Calculations with PET-OMat-S in UPET yield the maximum zone-centre phonon frequency without LO shift, minimum optical phonon frequency, density and mean nearest-neighbour distance for 13 crystals that contain oxygen. These values make up the table.

\begin{tabular}{lrrrrr}
\hline
crystal & structure & max. phonon at Γ, no LO shift (cm⁻¹) & min. optical phonon at Γ (cm⁻¹) & density (g/cm³) & mean nearest-neighbour distance (Å) \\
\hline
Hg2O & Pn-3m & 314.77 & -199.2 & 9.375 & 2.289 \\
YbMnO2 & R-3m & 335.47 & 117.3 & 8.706 & 2.313 \\
TaCo2O4 & Imma & 609.17 & -33.5 & 7.410 & 2.008 \\
HfPdO3 & R-3 & 626.66 & 101.6 & 8.620 & 2.092 \\
Na2MgMn3O8 & R-3m & 638.74 & 190.2 & 3.776 & 1.990 \\
TiTa2MoO8 & Imm2 & 756.94 & 108.4 & 7.331 & 2.006 \\
KHf2AsO6 & Amm2 & 774.39 & -146.3 & 6.668 & 2.060 \\
KMoO4 & I4\_1/a & 798.84 & -132.2 & 3.208 & 1.960 \\
YVPb2O6 & Amm2 & 821.04 & 46.4 & 6.660 & 2.006 \\
SrLaTlWO6 & F-43m & 824.19 & -146.9 & 7.272 & 2.220 \\
TiNbMo2O10 & P4mm & 825.70 & 88.4 & 4.009 & 1.774 \\
BaCo2CO & Fmmm & 869.59 & -32.3 & 5.377 & 2.085 \\
WTeO6 & P2/m & 992.51 & -132.4 & 5.545 & 1.924 \\
\hline
\end{tabular}

The minimum optical phonon frequency does not follow the maximum zone-centre phonon frequency without LO shift in any evident way. The minimum optical phonon frequency ranges from −199.2 cm⁻¹ for Hg2O to 190.2 cm⁻¹ for Na2MgMn3O8.

Some frequencies in the table are given as negative values. These values represent imaginary frequencies. They show that the structure is not stable in its present form.